### Crystals of space group C2/m that contain tungsten: bulk modulus, Young's modulus and volume per atom

The table lists the bulk modulus, Young's modulus and volume per atom of 12 crystals of space group C2/m that contain tungsten, calculated with PET-OMat-S in UPET 0.3.1.

| crystal | bulk modulus (GPa) | Young's modulus (GPa) | volume per atom (Å³) |
|---|---|---|---|
| W6C5 | 348.54 | 445.2 | 11.0 |
| VW3Si8 | 203.28 | 368.9 | 13.5 |
| NbW3Si8 | 204.84 | 368.1 | 13.9 |
| W5Mo2 | 280.88 | 351.5 | 16.1 |
| NbW6 | 276.11 | 319.3 | 16.4 |
| TaW2Mo2 | 257.16 | 282.4 | 16.4 |
| NbWMo2 | 243.30 | 256.3 | 16.4 |
| Ta2MnCrW2 | 232.53 | 209.7 | 15.5 |
| HfTa2CrW2 | 204.14 | 187.2 | 17.3 |
| CrAl8W | 111.57 | 163.6 | 15.1 |
| Zr4V4ReW3 | 162.60 | 135.2 | 17.5 |
| ZrWSn2Se8 | 28.59 | 43.0 | 27.5 |

The Young's modulus is highest for W6C5, at 445.2 GPa, and lowest for ZrWSn2Se8, at 43.0 GPa. Where the volume per atom is larger, the Young's modulus tends to be lower. NbW6 goes against this: its volume per atom is larger than that of CrAl8W (16.4 Å³ against 15.1 Å³), yet its Young's modulus is higher (319.3 GPa against 163.6 GPa).